For 13 crystals that contain hafnium, I calculated the band gap, density and mean nearest-neighbour distance with PBE+U in VASP, and the results are in the table below. Unlike the other columns, the mean atomic mass is simply worked out from the formula.

```
crystal                    mean atomic mass (u)  band gap (eV)  density (g/cm³)  mean nearest-neighbour distance (Å)
CsHfCuN2 (P-4m2)                          80.59           0.54              6.7                               2.3267
CsRbHf2Cu2N4 (I-42m)                      75.85           0.52              6.5                               2.2974
SrHf2PbO6 (Pmm2)                          74.78           3.37              8.6                               2.1649
HfTiPb2O6 (P4mm)                          73.68           2.45              8.8                               2.0810
HfTiPb2O6 (R3m)                           73.68           2.87              8.9                               2.0939
HfTiPb2O6 (Fm-3m)                         73.68           2.56              9.1                               2.1754
HfO2 (P4_2/nmc)                           70.16           4.68             10.4                               2.0635
HfSnO3 (cubic perovskite)                 69.04           1.80              8.1                               2.2401
Hf3NbO8 (Pm-3m)                           63.03           0.00              9.7                               2.1862
ZrHf3O8 (Pm-3m)                           62.89           3.43              9.5                               2.1994
HfTiS2O2 (Cmmm)                           53.75           0.00              5.6                               2.2038
Hf2TiSiO8 (I-4m2)                         46.74           3.91              6.6                               1.8025
Zr2HfTiO8 (C222)                          44.73           3.17              5.4                               2.0318
```

Of all the crystals here, CsHfCuN2 has the largest mean nearest-neighbour distance (2.3267 Å) and Hf2TiSiO8 the smallest (1.8025 Å). There is a tendency for a larger band gap to come with a smaller mean nearest-neighbour distance. ZrHf3O8 doesn't follow this. Its band gap is larger than that of HfTiPb2O6 (P4mm) (3.43 eV against 2.45 eV), yet its mean nearest-neighbour distance, 2.1994 Å, is larger than the 2.0810 Å of HfTiPb2O6 (P4mm).